Consider the following 8 films with (010) faces. Their density of states near the Fermi level, work function and surface energy were calculated using GPAW at the PBE level, and the results are given in the table.

```json
[
  {"crystal": "MoGe2(010)", "crystal structure": "Pnma", "film": "6.9 Å", "DOS within 0.2 eV of the Fermi level (states/eV per atom)": 0.47, "work function (eV)": 4.5, "surface energy (J/m²)": 1.72},
  {"crystal": "WSiGe(010)", "crystal structure": "Fmm2", "film": "14.0 Å", "DOS within 0.2 eV of the Fermi level (states/eV per atom)": 0.57, "work function (eV)": 4.4, "surface energy (J/m²)": 1.90},
  {"crystal": "FeNi(010)", "crystal structure": "P4/mmm", "film": "5.4 Å", "DOS within 0.2 eV of the Fermi level (states/eV per atom)": 1.21, "work function (eV)": 4.5, "surface energy (J/m²)": 2.27},
  {"crystal": "PtIrSi2(010)", "crystal structure": "Pmc2_1", "film": "6.1 Å", "DOS within 0.2 eV of the Fermi level (states/eV per atom)": 0.43, "work function (eV)": 3.8, "surface energy (J/m²)": 1.77},
  {"crystal": "CoNiGe2(010)", "crystal structure": "Pmn2_1", "film": "5.3 Å", "DOS within 0.2 eV of the Fermi level (states/eV per atom)": 1.07, "work function (eV)": 4.6, "surface energy (J/m²)": 2.01},
  {"crystal": "ZrHfH4(010)", "crystal structure": "C2/m", "film": "7.0 Å", "DOS within 0.2 eV of the Fermi level (states/eV per atom)": 0.37, "work function (eV)": 2.9, "surface energy (J/m²)": 1.80},
  {"crystal": "Ta3WO8(010)", "crystal structure": "Cmmm", "film": "7.1 Å", "DOS within 0.2 eV of the Fermi level (states/eV per atom)": 0.63, "work function (eV)": 5.0, "surface energy (J/m²)": 1.14},
  {"crystal": "In8CuAu(010)", "crystal structure": "C222", "film": "11.9 Å", "DOS within 0.2 eV of the Fermi level (states/eV per atom)": 0.49, "work function (eV)": 3.9, "surface energy (J/m²)": 0.38}
]
```

The density of states near the Fermi level and the work function broadly rise together: the crystals with a higher density of states near the Fermi level are, for the most part, those with a larger work function. Compare FeNi(010) with Ta3WO8(010): FeNi(010) has the higher density of states near the Fermi level, 1.21 states/eV per atom as against 0.63 states/eV per atom, and yet its work function (4.5 eV) is smaller than that of Ta3WO8(010) (5.0 eV). Of all the crystals listed, FeNi(010) has the highest density of states near the Fermi level (1.21 states/eV per atom) and ZrHfH4(010) the lowest (0.37 states/eV per atom).